For this part of the work we calculated the density and volume per atom of 15 crystals with the cubic Laves structure, using PET-MAD-S 1.6 as implemented in UPET 0.3.1, and the results are collected in the table below. Unlike the other columns, the mean atomic mass was not calculated but taken from the formula of each crystal.

| crystal | density (g/cm³) | volume per atom (Å³) | mean atomic mass (u) |
|---|---|---|---|
| Au2Bi | 15.42 | 21.64 | 201.0 |
| Au2Sb | 13.71 | 20.81 | 171.9 |
| SrPt2 | 13.25 | 19.96 | 159.3 |
| Au2As | 13.47 | 19.26 | 156.3 |
| ZrW2 | 13.64 | 18.62 | 153.0 |
| TaNb2 | 11.04 | 18.39 | 122.3 |
| LaRh2 | 10.16 | 18.78 | 114.9 |
| NbRu2 | 10.63 | 15.37 | 98.3 |
| YRh2 | 9.22 | 17.70 | 98.2 |
| ScCd2 | 6.82 | 21.89 | 89.9 |
| LuAl2 | 6.61 | 19.16 | 76.3 |
| ZrZn2 | 7.49 | 16.41 | 74.0 |
| NbCo2 | 9.44 | 12.36 | 70.3 |
| Zn2Ge | 6.91 | 16.28 | 67.8 |
| Zn2Si | 5.79 | 15.20 | 52.9 |

Among these crystals, ScCd2 has the largest volume per atom, at 21.89 Å³, while NbCo2 has the smallest, at 12.36 Å³. There is a general tendency for the mean atomic mass to be higher where the volume per atom is larger, even if not every crystal follows it. Against this trend, ScCd2 combines a larger volume per atom than ZrW2 (21.89 Å³ versus 18.62 Å³) with a mean atomic mass that is lower (89.9 u versus 153.0 u).